The table lists the surface energy, work function and maximum atomic spin moment of 15 films with (100) faces. All values were calculated with LDA in VASP 6.6.1.

```
crystal	crystal structure	film	surface energy (J/m²)	work function (eV)	max. spin moment of an atom (μB)
TiBrCl(100)	P4/nmm	4.4 Å	0.35	3.590	1.597
TiVO4(100)	Cmmm	6.4 Å	0.59	5.738	0.740
PrClO(100)	P4/nmm	3.9 Å	0.64	4.206	1.895
MoSnO4(100)	Cmmm	6.6 Å	0.82	4.777	0.409
Li2FeNiO4(100)	I-4m2	3.9 Å	0.87	4.824	2.667
CuRhF8(100)	Imm2	6.2 Å	0.99	8.902	0.900
CoNi2Pd3(100)	C2/m	6.4 Å	1.87	5.417	1.916
CrCoAs(100)	P4/nmm	5.3 Å	2.16	4.806	2.645
Co3Pd4(100)	C2/m	10.5 Å	2.18	5.134	1.904
Ni5Pd2(100)	C2/m	12.5 Å	2.44	5.197	0.743
FeCoNi(100)	C2/m	5.9 Å	2.50	5.433	1.717
Fe2Ni3(100)	C2/m	3.5 Å	2.89	5.040	2.666
Ni6Pt(100)	C2/m	14.9 Å	2.94	5.093	0.685
CoRh(100)	Pmmn	6.5 Å	3.05	4.891	1.662
Cr3Fe2(100)	C2/m	5.7 Å	3.69	4.691	1.122
```

The maximum atomic spin moment is largest for Li2FeNiO4(100), at 2.667 μB, and smallest for MoSnO4(100), at 0.409 μB. The maximum atomic spin moment does not follow the work function in any clear way here. The work function of Li2FeNiO4(100) (4.824 eV) is close to that of CoRh(100) (4.891 eV). The maximum atomic spin moment, however, is 2.667 μB for Li2FeNiO4(100) and 1.662 μB for CoRh(100). On average, the maximum atomic spin moment is 2.043 μB for the 4 crystals that contain iron. For the rest, it is 1.372 μB.